**Calculated transverse speed of sound, Young's modulus, mean nearest-neighbour distance and Poisson's ratio of crystals of space group C2/m**

For 7 crystals of space group C2/m, the transverse speed of sound, Young's modulus, mean nearest-neighbour distance and Poisson's ratio were calculated with PBEsol in VASP. The values are given below.

```
crystal     transverse speed of sound (km/s)  Young's modulus (GPa)  mean nearest-neighbour distance (Å)  Poisson's ratio
Al2Cu3RhO6                               3.4                  184.9                                1.871           0.3306
Ba2Cu2O3                                 1.9                   48.2                                1.985           0.3441
Y2Hf2O7                                  2.2                   83.6                                2.006           0.3755
Li4BrCl3                                 2.9                   54.1                                2.527           0.2283
Mg3SbAs                                  2.3                   54.8                                2.717           0.3140
Sb4Te3Se3                                1.8                   52.1                                2.886           0.2439
In2IBr                                   1.3                   25.6                                3.105           0.2976
```

- The mean nearest-neighbour distance of In2IBr, 3.105 Å, is the largest mean nearest-neighbour distance in the table. At the other end stands Al2Cu3RhO6 with 1.871 Å.
- Where the transverse speed of sound is higher, the mean nearest-neighbour distance is mostly smaller.
- Li4BrCl3 and Ba2Cu2O3 run against this. Li4BrCl3 has the higher transverse speed of sound (2.9 km/s against 1.9 km/s), but its mean nearest-neighbour distance, 2.527 Å, is larger than the 1.985 Å of Ba2Cu2O3.